### Band gaps across a set of crystals of two elements

Using FLEUR with LDA (VWN), the band gaps were calculated for 14 crystals of two elements. The table below shows what came out. The atomic positions and cell shapes come from an earlier relaxation with r2SCAN+D3(BJ). The mean atomic mass is not a result of the calculations. It follows directly from the chemical formula.

```
crystal    structure  band gap (eV)  mean atomic mass (u)
TeI2          rutile           0.67                 127.1
HgBr2       P4_2/nmc           1.10                 120.1
PbBr4          P-43m           0.35                 105.4
TiTe2           Pa-3           0.00                 101.0
Ba2N            R-3m           0.00                  96.2
CuI      zinc blende           1.05                  95.2
ZnSe          P4/nmm           1.48                  72.2
TiSe2            R3m           0.00                  68.6
CdO        rock salt           0.00                  64.2
RuS2            Pa-3           0.66                  55.1
RuS2            Pnnm           0.76                  55.1
MgSe       rock salt           1.68                  51.6
VS2         P6_3/mmc           0.00                  38.4
SiS2            Ibam           2.54                  30.7
```

It is natural to ask whether the mean atomic mass and the band gap are linked. For the crystals in this table, there is no clear sign that they are.